**Calculated c-axis phonon-limited resistivity at 300 K and electron mean free path at 300 K for crystals that contain titanium**

The following table gives the c-axis phonon-limited resistivity at 300 K and electron mean free path at 300 K of 12 crystals that contain titanium. The values are results of PBEsol calculations carried out in the unnamed code.

| crystal | structure | c-axis phonon-limited resistivity at 300 K (μΩ cm) | electron mean free path at 300 K (nm) |
|---|---|---|---|
| Ti2AlRu3 | P4/mmm | 10 | 15 |
| ZrTiGe2 | R-3m | 34 | 11 |
| Ti3GeC2 | P6_3/mmc | 19 | 11 |
| Ti2NbAl5 | P4/mmm | 31 | 9 |
| ZrTi3N4 | P-6m2 | 11 | 8 |
| Ti2CN | R-3m | 12 | 8 |
| TiTaC2 | R3m | 18 | 7 |
| TiCu | P4/nmm | 20 | 7 |
| TiNbCo6 | P-6m2 | 17 | 6 |
| TiTa2NbC4 | I-4m2 | 19 | 5 |
| Ti4CN3 | P4/mmm | 17 | 5 |
| ZrTi | P-3m1 | 116 | 2 |

Of the crystals in the table, Ti2AlRu3 has the longest electron mean free path at 300 K, at 15 nm, and ZrTi the shortest, at 2 nm. Whether the electron mean free path at 300 K is high or low tells little about the c-axis phonon-limited resistivity at 300 K of these crystals.